**Band gap and maximum zone-centre phonon frequency without LO shift for crystals of space group I4_1/a**

This section collects band gap and maximum zone-centre phonon frequency without LO shift for 10 crystals of space group I4_1/a. All values are my own r2SCAN results from the unnamed code.

<table>
<tr><th>crystal</th><th>band gap (eV)</th><th>max. phonon at Γ, no LO shift (cm⁻¹)</th></tr>
<tr><td>BaWO4</td><td>5.3</td><td>937.64</td></tr>
<tr><td>HfGeO4</td><td>5.0</td><td>800.24</td></tr>
<tr><td>SrWO4</td><td>5.0</td><td>933.11</td></tr>
<tr><td>ZrGeO4</td><td>4.6</td><td>794.05</td></tr>
<tr><td>SrMoO4</td><td>4.2</td><td>902.41</td></tr>
<tr><td>CaMoO4</td><td>3.8</td><td>894.82</td></tr>
<tr><td>MgMoO4</td><td>2.8</td><td>874.63</td></tr>
<tr><td>BaWSe4</td><td>1.2</td><td>320.04</td></tr>
<tr><td>HfGeS4</td><td>0.4</td><td>407.15</td></tr>
<tr><td>HfGeSe4</td><td>0.0</td><td>252.87</td></tr>
</table>

The band gap is largest for BaWO4 and smallest for HfGeSe4. Crystals with a larger band gap mostly have a higher maximum zone-centre phonon frequency without LO shift as well. The tendency does not hold for HfGeO4 and SrMoO4. Although HfGeO4 has the larger band gap, 5.0 eV compared with 4.2 eV, its maximum zone-centre phonon frequency without LO shift of 800.24 cm⁻¹ is lower than the 902.41 cm⁻¹ of SrMoO4. Replacing one element by the next in its group lowers the band gap at every step (HfGeO4 5.0 eV, HfGeS4 0.4 eV, HfGeSe4 0.0 eV). Among the 7 entries that contain oxygen, the band gap averages 4.4 eV. The remaining crystals average 0.5 eV.